Elastic constant C44 and Young's modulus across crystals that contain palladium

Below are 11 crystals that contain palladium. For each one, the table gives elastic constant C44 and Young's modulus. The values come from PET-OMat-S calculations in UPET 0.3.1.

```
crystal,structure,C44 (GPa),Young's modulus (GPa)
Ti2PdSi2,P4/mbm,109,233.58
Fe2Pd5Pt,P4/mmm,97,178.41
Mn3CoNiPd,P4mm,95,146.42
CuPd2Sn,P4/mmm,58,122.57
PdPtSn2,P-3m1,51,89.48
Al4AgPd,P4/mmm,50,98.45
Co3Pd2Si10,R-3m,46,119.28
ScTaPd2Si2,R3m,42,130.27
SrPd2O6,P-31m,35,86.64
In4CuPd,P4/mmm,22,57.78
ZrHfAlPd,F-43m,4,9.46
```

The Young's modulus ranges from 9.46 GPa for ZrHfAlPd to 233.58 GPa for Ti2PdSi2. Young's modulus and elastic constant C44 tend to go together. Where the Young's modulus is higher, the elastic constant C44 is usually higher too. Compare ScTaPd2Si2 with PdPtSn2. ScTaPd2Si2 has the higher Young's modulus: 130.27 GPa against 89.48 GPa. Its elastic constant C44 is lower, though: 42 GPa against 51 GPa. Split the table in two. The 3 crystals that contain silicon have a mean Young's modulus of 161.04 GPa. The rest have a mean of 98.65 GPa.